This entry records the volume per atom, net spin moment per atom and formation energy of 15 crystals of four elements. The values came from PBE+U calculations run in VASP.

```
crystal              volume per atom (Å³)  net moment per atom (μB)  formation energy (eV/atom)
LaEuMgCu11 (Pmc2_1)                  15.9                      0.51                       -0.08
CaMnAgF6 (C2/c)                      15.0                      0.44                       -2.90
CdNiCuF6 (P-31c)                     13.1                      0.33                       -2.19
CsRb2CoF5 (P4/mbm)                   21.4                      0.33                       -2.71
CrCoAgF6 (P-31c)                     13.0                      0.33                       -2.35
Li2CoSi2O6 (C2/c)                    11.9                      0.27                       -2.68
YFeGeO5 (P1)                         12.9                      0.21                       -2.49
Ti3MnTl2O9 (C2/m)                    14.3                      0.20                       -2.66
VRePb2O6 (C2/m)                      13.1                      0.20                       -1.88
CoNi3Bi4O12 (P-1)                    12.3                      0.05                       -1.38
Fe3CoSb8O16 (C222)                   16.5                      0.04                       -1.69
CaV2Pb2O7 (Cmc2_1)                   13.8                      0.00                       -2.33
KVSi3O9 (P-6c2)                      13.6                      0.00                       -2.91
CsCrOF3 (Pbam)                       17.9                      0.00                       -2.65
Ta2V2Ni2O9 (P-3c1)                   11.4                      0.00                       -2.48
```

Across these crystals, the volume per atom showed no clear dependence on the net spin moment per atom. Mean net spin moment per atom: 0.10 μB for the 10 crystals that contain oxygen, 0.39 μB for the others.